### Computed distance to the site's neighbours and change in volume per atom of point defects in crystals that contain silicon

Calculations with MACE-MPA-0 in MACE 0.3.16 yield the distance to the site's neighbours and change in volume per atom for 13 point defects in crystals that contain silicon. These values make up the table.

```
crystal     crystal structure                      defect  mean distance to neighbours (Å)  change in volume (%)
HfPtSi                   Pnma  Ti-doped, cell of 24 atoms                           3.0224                −0.914
ZrHf2TiSi8               C222                    6.25% Al                           2.7719                 0.513
SiGeSn                     Cm  Sb-doped, cell of 24 atoms                           2.6963                 0.253
TiSi                     Pnma                    6.25% Hf                           2.6824                 1.228
SiGe4Sn3                 P3m1                      25% Sb                           2.6519                 6.037
Ru2SiGe                P4/mmm                    12.5% As                           2.5800                 0.829
Si5Sn3                   P3m1                       20% P                           2.4907                −0.864
Co3NiSi4               P4/mmm                    8.33% Fe                           2.3870                −0.308
Co3NiSi8                 Pmmm  Fe-doped, cell of 24 atoms                           2.3312                 0.009
Si2GeN4                P2_1/m  Se-doped, cell of 28 atoms                           2.3042                 3.375
ZnSiN2                   R-3m  Li-doped, cell of 28 atoms                           2.2338                −1.358
TiSi2O6                  C222  Yb-doped, cell of 36 atoms                           2.1715                 3.347
SiC                    P6_3mc                    16.7% Mo                           2.0902                 2.970
```

In these data, the change in volume per atom and the distance to the site's neighbours appear unrelated. At 6.037 %, the change in volume per atom of SiGe4Sn3 with 25% Sb is the largest in the table. At the other end stands Li-doped ZnSiN2, with −1.358 %. Of the crystals in the table, 4 contain germanium. Their change in volume per atom averages 2.623 %, against 0.514 % for the others.